### Ionisation energy, electron affinity and minimum direct gap of films that contain selenium

Using SCAN in VASP 6.6.1, we calculated the ionisation energy, electron affinity and minimum direct gap of 9 films that contain selenium, and the results are listed below. The geometries come from an earlier relaxation with PBEsol.

| crystal | crystal structure | film | ionisation energy (eV) | electron affinity (eV) | minimum direct gap (eV) |
|---|---|---|---|---|---|
| Cu2GeSe3(010) | Cc | 17.6 Å | 5.0 | 4.844 | 0.23 |
| CdHgSeS(11-20) | R3m | 8.5 Å | 5.8 | 4.553 | 1.29 |
| LiBiTeSe(100) | Pmn2_1 | 4.5 Å | 5.0 | 3.661 | 1.38 |
| GaInSeS(100) | Pmn2_1 | 7.7 Å | 6.0 | 4.585 | 1.46 |
| Al5GaSeC3S2(10-10) | – | 10 Å, Ga at the surface | 5.2 | 3.440 | 1.72 |
| Zn3Hg2SeS4(010) | Imm2 | 4.0 Å | 5.5 | 3.741 | 1.81 |
| Pb2SeS(11-20) | P3m1 | 5.0 Å | 4.6 | 2.762 | 1.94 |
| RbLiSe(100) | P4/nmm | 6.8 Å | 4.2 | 1.799 | 2.49 |
| Mg2SeS(010) | Pmmn | 16.0 Å | 5.2 | 2.684 | 2.91 |

The largest minimum direct gap in the table belongs to Mg2SeS(010) (2.91 eV). The smallest minimum direct gap belongs to Cu2GeSe3(010) (0.23 eV). A larger electron affinity mostly comes with a smaller minimum direct gap in this table, though not in every case. Exceptions exist. For GaInSeS(100), the electron affinity is 4.585 eV and the minimum direct gap 1.46 eV, for CdHgSeS(11-20) they are 4.553 eV and 1.29 eV, so the electron affinity of GaInSeS(100) is larger while its minimum direct gap is larger.